## Calculated maximum zone-centre phonon frequency without LO shift and lattice parameter b across crystals of space group P2/m that contain tellurium

Covered here: 8 crystals of space group P2/m that contain tellurium, each with its maximum zone-centre phonon frequency without LO shift and lattice parameter b as calculated by PET-OMAD-S in UPET.

```
crystal     max. phonon at Γ, no LO shift (cm⁻¹)   b (Å)
Ge3TeSe2                                   184.2  4.0164
Cd6Te5Se                                   140.7  4.1930
MgScTe2I                                   226.4  3.9989
MgGaTe2I                                   253.2  3.9607
PtSnTe4                                    176.9  4.0534
Sn6Te5Se                                   132.9  4.4042
Sn3TeSe2                                   147.1  4.2926
Li2ScTaTe4                                 297.0  3.9357
```

Among all entries, Sn6Te5Se shows the largest lattice parameter b (4.4042 Å) and Li2ScTaTe4 the smallest (3.9357 Å). In general, a higher maximum zone-centre phonon frequency without LO shift goes with a smaller lattice parameter b in this table. For Sn3TeSe2 (maximum zone-centre phonon frequency without LO shift 147.1 cm⁻¹, lattice parameter b 4.2926 Å) and Cd6Te5Se (maximum zone-centre phonon frequency without LO shift 140.7 cm⁻¹, lattice parameter b 4.1930 Å), the tendency fails: the higher maximum zone-centre phonon frequency without LO shift belongs to Sn3TeSe2, yet its lattice parameter b is larger.